The table below gives the maximum atomic spin moment and surface energy of 14 films with (101) faces, as calculated with PBEsol in VASP.

```json
[
  {"crystal": "FeBi2(101)", "crystal structure": "I4/mcm", "film": "10.9 Å", "max. spin moment of an atom (μB)": 2.5, "surface energy (J/m²)": 0.5},
  {"crystal": "CaCo2As2(101)", "crystal structure": "I4/mmm", "film": "3.7 Å", "max. spin moment of an atom (μB)": 0.0, "surface energy (J/m²)": 1.2},
  {"crystal": "MnAl(101)", "crystal structure": "P4/mmm", "film": "12.8 Å", "max. spin moment of an atom (μB)": 2.7, "surface energy (J/m²)": 2.0},
  {"crystal": "EuCo2As2(101)", "crystal structure": "I4/mmm", "film": "11.1 Å", "max. spin moment of an atom (μB)": 6.5, "surface energy (J/m²)": 1.3},
  {"crystal": "Gd2BiO2(101)", "crystal structure": "I4/mmm", "film": "11.2 Å", "max. spin moment of an atom (μB)": 6.8, "surface energy (J/m²)": 0.9},
  {"crystal": "FePt(101)", "crystal structure": "P4/mmm", "film": "4.4 Å", "max. spin moment of an atom (μB)": 3.1, "surface energy (J/m²)": 2.1},
  {"crystal": "FeO(101)", "crystal structure": "P4_2/mmc", "film": "4.8 Å", "max. spin moment of an atom (μB)": 3.1, "surface energy (J/m²)": 0.4},
  {"crystal": "CoSn2(101)", "crystal structure": "I4/mcm", "film": "4.1 Å", "max. spin moment of an atom (μB)": 0.5, "surface energy (J/m²)": 1.0},
  {"crystal": "RbFe2Bi2(101)", "crystal structure": "I4/mmm", "film": "10.5 Å", "max. spin moment of an atom (μB)": 2.5, "surface energy (J/m²)": 0.6},
  {"crystal": "Co2B(101)", "crystal structure": "I4/mcm", "film": "7.9 Å", "max. spin moment of an atom (μB)": 1.2, "surface energy (J/m²)": 3.1},
  {"crystal": "Gd2SeO2(101)", "crystal structure": "I4/mmm", "film": "10.9 Å", "max. spin moment of an atom (μB)": 6.8, "surface energy (J/m²)": 0.9},
  {"crystal": "FeNi(101)", "crystal structure": "P4/mmm", "film": "10.1 Å", "max. spin moment of an atom (μB)": 2.7, "surface energy (J/m²)": 2.5},
  {"crystal": "Ce2BiO2(101)", "crystal structure": "I4/mmm", "film": "3.8 Å", "max. spin moment of an atom (μB)": 0.6, "surface energy (J/m²)": 0.9},
  {"crystal": "FeGe2(101)", "crystal structure": "I4/mcm", "film": "3.7 Å", "max. spin moment of an atom (μB)": 1.7, "surface energy (J/m²)": 1.3}
]
```

No clear relation between the surface energy and the maximum atomic spin moment can be discerned in this table. Taking separately the 4 crystals that contain bismuth, one obtains a mean surface energy of 0.7 J/m². The remaining crystals give 1.6 J/m².